**Calculated volume per atom and density for crystals of space group Pm**

Using SevenNet 0.13.0 with SevenNet-l3i5, I calculated the volume per atom and density of 16 crystals of space group Pm, as listed below.

```
crystal,volume per atom (Å³),density (g/cm³)
MgZn7S8,20.62,3.72
HfSi3Ge2C2,16.37,5.48
HfMoO5,14.29,5.88
HfGeSn2O8,13.44,6.35
FeCoNi2B4,8.03,7.12
Zr2CoCu,17.06,7.42
Mn3FeAs4,14.11,7.65
Ni7PdSiGe7,13.80,7.92
CrFeCoMo3B4,10.12,8.17
Cu2AgGe,14.69,8.70
CoCu4Ag,12.77,9.13
FeOsSb3As,19.61,9.69
Pd3PtGe2Sn2,18.43,10.10
Zr2Hf4C3N3,12.35,10.92
NiIr3Si3Ge,14.30,11.50
NiPt7Si4Ge4,15.78,12.02
```

Plotting the volume per atom against the density for these crystals gave no clear pattern. I computed density as the mean atomic mass in u over the volume per atom in Å³, times 1.6605 to convert to g/cm³.